We consider 9 films with (010) faces that contain niobium. Their mean nearest-neighbour distance and surface energy were computed in UPET 0.3.1 at the PET-OMAD-S level and are listed below.

<table>
<tr><th>crystal</th><th>crystal structure</th><th>film</th><th>mean nearest-neighbour distance (Å)</th><th>surface energy (J/m²)</th></tr>
<tr><td>Nb2Te3(010)</td><td>C2/m</td><td>7.3 Å</td><td>2.692</td><td>0.9</td></tr>
<tr><td>Nb2AsP(010)</td><td>Pc</td><td>9.6 Å</td><td>2.501</td><td>2.0</td></tr>
<tr><td>NbW(010)</td><td>Cmme</td><td>9.1 Å</td><td>2.715</td><td>2.8</td></tr>
<tr><td>NbMo(010)</td><td>Cmmm</td><td>4.5 Å</td><td>2.643</td><td>2.5</td></tr>
<tr><td>Ta3Nb(010)</td><td>Cmmm</td><td>9.4 Å</td><td>2.779</td><td>2.4</td></tr>
<tr><td>NbTe2(010)</td><td>C2/m</td><td>5.4 Å</td><td>2.692</td><td>0.7</td></tr>
<tr><td>Zr2Ti2NbN5(010)</td><td>Immm</td><td>6.6 Å</td><td>2.128</td><td>1.2</td></tr>
<tr><td>YNbSi4(010)</td><td>Amm2</td><td>5.5 Å</td><td>2.550</td><td>1.8</td></tr>
<tr><td>TaNbP2(010)</td><td>Pc</td><td>9.4 Å</td><td>2.468</td><td>2.4</td></tr>
</table>

The table gives no sign of a clear link between the mean nearest-neighbour distance and the surface energy. Compare NbW(010) and NbTe2(010). Their mean nearest-neighbour distance is nearly the same, 2.715 Å and 2.692 Å. Their surface energy, however, differs clearly: 2.8 J/m² and 0.7 J/m². At the top of the range lies Ta3Nb(010), with a mean nearest-neighbour distance of 2.779 Å. At the bottom lies Zr2Ti2NbN5(010), with 2.128 Å.